The table below gives the electron affinity and band gap of 12 films with (11-20) faces. All values come from LDA calculations carried out in Quantum ESPRESSO.

\begin{tabular}{lrrrr}
\hline
crystal & crystal structure & film & electron affinity (eV) & band gap (eV) \\
\hline
NaSnP(11-20) & P6\_3mc & 7.7 Å & 2.9 & 0.996 \\
YAlO3(11-20) & P3m1 & 6.6 Å & 1.8 & 3.247 \\
HgZnTe2(11-20) & R3m & 4.4 Å & 3.8 & 1.599 \\
Mg3ZnO4(11-20) & P3m1 & 6.4 Å & 3.3 & 2.392 \\
MgZnO2(11-20) & R3m & 6.4 Å & 3.8 & 1.968 \\
Pb2TeSe(11-20) & R-3m & 4.4 Å & 3.7 & 1.171 \\
SrAgAs(11-20) & P6\_3/mmc & 8.9 Å & 3.7 & 0.204 \\
InBP2(11-20) & R3m & 7.2 Å & 4.7 & 0.513 \\
AlGa4As3P2(11-20) & R3m & 5.9 Å & 5.2 & 0.192 \\
CaHfO2F2(11-20) & R3m & 7.3 Å & 1.6 & 4.726 \\
InN(11-20) & wurtzite & 5.3 Å & 5.1 & 0.350 \\
ZnCdSe2(11-20) & R3m & 6.1 Å & 4.2 & 1.571 \\
\hline
\end{tabular}

On the whole, the band gap falls as the electron affinity rises, although the trend admits exceptions. Compare MgZnO2(11-20) with NaSnP(11-20). The electron affinity of MgZnO2(11-20) is larger (3.8 eV against 2.9 eV), while its band gap is larger (1.968 eV against 0.996 eV). The tendency fails again for ZnCdSe2(11-20) and SrAgAs(11-20). ZnCdSe2(11-20) has the larger electron affinity, 4.2 eV against 3.7 eV, while its band gap of 1.571 eV remains larger than the 0.204 eV we find for SrAgAs(11-20). For the electron affinity, AlGa4As3P2(11-20) marks the upper end of the table at 5.2 eV, and CaHfO2F2(11-20) marks the lower end at 1.6 eV. Averaged over the 4 crystals that contain oxygen, the electron affinity is 2.6 eV. For the rest of the table it is 4.2 eV.